The table below covers 6 crystals that contain aluminium. For each one it gives the effective hole mass, effective electron mass and mean nearest-neighbour distance as I computed them with PBEsol+U in VASP 6.6.1.

| crystal | hole mass (mₑ) | electron mass (mₑ) | mean nearest-neighbour distance (Å) |
|---|---|---|---|
| ZnAl3GaCdO8 (R3m) | 1.1 | 0.299 | 1.942 |
| MgZnAlCuTe4 (I-4) | 0.3 | 0.131 | 2.617 |
| AlCuAsCl (R3m) | 0.3 | 0.209 | 2.326 |
| Al2CuAuS4 (I-4) | 0.8 | 0.194 | 2.293 |
| Zn2AlCuTe4 (I-42m) | 0.3 | 0.112 | 2.583 |
| AlAuS2 (I-42d) | 0.4 | 0.144 | 2.320 |

Crystals with a larger mean nearest-neighbour distance mostly have a smaller effective electron mass, though not in every case. It doesn't hold for every pair. For MgZnAlCuTe4 I get a mean nearest-neighbour distance of 2.617 Å and an effective electron mass of 0.131 mₑ, for Zn2AlCuTe4 a mean nearest-neighbour distance of 2.583 Å and an effective electron mass of 0.112 mₑ, so MgZnAlCuTe4 has the larger mean nearest-neighbour distance but its effective electron mass is larger. Of all the entries, ZnAl3GaCdO8 comes out with the largest effective electron mass (0.299 mₑ), while the smallest effective electron mass belongs to Zn2AlCuTe4 (0.112 mₑ).